For 7 sheets that contain gallium, the band gap, electron affinity and ionisation energy given here were calculated with PBE+D3, using CP2K. All structures used here had first been relaxed with PBE+D3(BJ).

| crystal | form | band gap (eV) | electron affinity (eV) | ionisation energy (eV) |
|---|---|---|---|---|
| GaSe | single layer | 2.015 | 3.9 | 5.889 |
| GaInS2 | 4 layers | 1.216 | 4.6 | 5.805 |
| Ga2SeS | single layer | 2.189 | 3.8 | 6.018 |
| GaAgBr4 | 2 layers | 1.250 | 4.8 | 6.006 |
| Ga2TeSe | 4 layers | 0.642 | 4.0 | 4.673 |
| GaTe | 3 layers | 0.493 | 4.2 | 4.661 |
| GaS | turned 180°, S over a hollow | 2.048 | 3.9 | 5.981 |

The ionisation energy and the band gap tend to rise together: a higher ionisation energy usually comes with a larger band gap. For GaAgBr4 (ionisation energy 6.006 eV, band gap 1.250 eV) and GaSe (ionisation energy 5.889 eV, band gap 2.015 eV), the tendency fails: the higher ionisation energy belongs to GaAgBr4, yet its band gap is smaller.